# Calculated mean nearest-neighbour distance and band gap for films with (11-20) faces

For 10 films with (11-20) faces, mean nearest-neighbour distance and band gap were calculated with PBE using VASP. The results are given below.

| crystal | crystal structure | film | mean nearest-neighbour distance (Å) | band gap (eV) |
|---|---|---|---|---|
| Ga2SbP(11-20) | R3m | 8.3 Å | 2.4487 | 0.93 |
| HgCdSe2(11-20) | – | 9 Å, Se at the surface | 2.6369 | 1.06 |
| Ga2In3Sb2As3(11-20) | R3m | 4.4 Å | 2.5819 | 1.29 |
| Zn3TeSeS(11-20) | P3m1 | 6.1 Å | 2.4048 | 1.91 |
| CoCu(11-20) | WC type | 7.5 Å | 2.3940 | 0.00 |
| LuF3(11-20) | P-3m1 | 5.8 Å | 2.1324 | 6.59 |
| AgPt(11-20) | WC type | 4.2 Å | 2.7040 | 0.00 |
| ScCuTe2(11-20) | P3m1 | 8.5 Å | 2.6338 | 1.00 |
| Sc2Al5Ga3N10(11-20) | – | 8 Å, Sc at the surface | 1.8940 | 2.22 |
| LuYO3(11-20) | P-3m1 | 5.4 Å | 2.1607 | 2.03 |

The largest mean nearest-neighbour distance in the table belongs to AgPt(11-20) (2.7040 Å), the smallest to Sc2Al5Ga3N10(11-20) (1.8940 Å). Band gap and mean nearest-neighbour distance tend to move in opposite directions in this table. HgCdSe2(11-20) and CoCu(11-20) deviate from this tendency. HgCdSe2(11-20) has the larger band gap of the two (1.06 eV against 0.00 eV), yet its mean nearest-neighbour distance is larger than that of CoCu(11-20) (2.6369 Å against 2.3940 Å).